The data set contains 11 crystals that contain phosphorus. For each, the maximum zone-centre phonon frequency without LO shift and volume per atom were calculated with RPBE, using SIESTA 5.4.2.

```
crystal,structure,"max. phonon at Γ, no LO shift (cm⁻¹)",volume per atom (Å³)
Ga3Sb2P,I-4m2,298.21,28.092
AlGaInP3,P3m1,421.72,23.395
AlSbP2,P-4m2,372.95,26.196
AlP,zinc blende,430.84,21.298
AlInP2,P-4m2,397.46,24.116
B2PN,P3m1,963.34,9.005
NbP,I4_1md,378.84,16.265
YPbPS,P4/mmm,200.82,25.501
NbPO5,P4/nmm,1118.01,13.097
In2SbP,P3m1,274.73,32.703
GaIn2As2P,P3m1,317.53,27.971
```

A larger volume per atom goes, for most of the crystals, with a lower maximum zone-centre phonon frequency without LO shift. Ga3Sb2P and YPbPS run against the tendency: with a volume per atom of 28.092 Å³ against 25.501 Å³, Ga3Sb2P has the larger volume per atom, whereas its maximum zone-centre phonon frequency without LO shift, 298.21 cm⁻¹ against 200.82 cm⁻¹, is higher. A further exception concerns AlGaInP3 and NbP. AlGaInP3 has the larger volume per atom (23.395 Å³ against 16.265 Å³), yet its maximum zone-centre phonon frequency without LO shift is higher (421.72 cm⁻¹ against 378.84 cm⁻¹). The 3 crystals that contain antimony have a mean volume per atom of 28.997 Å³, compared with 20.081 Å³ for the others.